Calculated values of effective electron mass, transverse speed of sound, band gap and formation energy for 9 crystals of four elements follow. All runs used PBEsol in Quantum ESPRESSO 7.5.

| crystal | structure | electron mass (mₑ) | transverse speed of sound (km/s) | band gap (eV) | formation energy (eV/atom) |
|---|---|---|---|---|---|
| GaInAg2O4 | P2/m | 0.310 | 2.304 | 0.34 | −1.175 |
| RbKTc2O8 | I-4 | 2.477 | 1.717 | 3.45 | −1.763 |
| ZnGa4CdO8 | F-43m | 0.216 | 3.183 | 2.01 | −1.779 |
| MgZn2SeS2 | I-4m2 | 0.167 | 2.573 | 1.94 | −0.957 |
| ZrSi2SnO8 | I-4m2 | 0.442 | 4.343 | 2.81 | −2.697 |
| Al2In2Sb3As | Pmm2 | 0.035 | 2.273 | 0.31 | −0.118 |
| AlIn2SbP2 | I-4m2 | 0.057 | 2.486 | 0.38 | −0.211 |
| Ba2ZrSnO6 | Fm-3m | 0.458 | 3.767 | 4.10 | −2.876 |
| ScGa2InO6 | P3m1 | 0.241 | 3.159 | 2.01 | −2.163 |

Where the transverse speed of sound is higher, the formation energy is mostly lower. One exception: AlIn2SbP2 has a higher transverse speed of sound than RbKTc2O8 (2.486 km/s against 1.717 km/s), while its formation energy is higher (−0.211 eV/atom against −1.763 eV/atom). ZrSi2SnO8 has the highest transverse speed of sound in the table (4.343 km/s), and RbKTc2O8 has the lowest (1.717 km/s).

Some of these crystals exist only on paper, and calculations of this kind cannot show whether all of them can be made.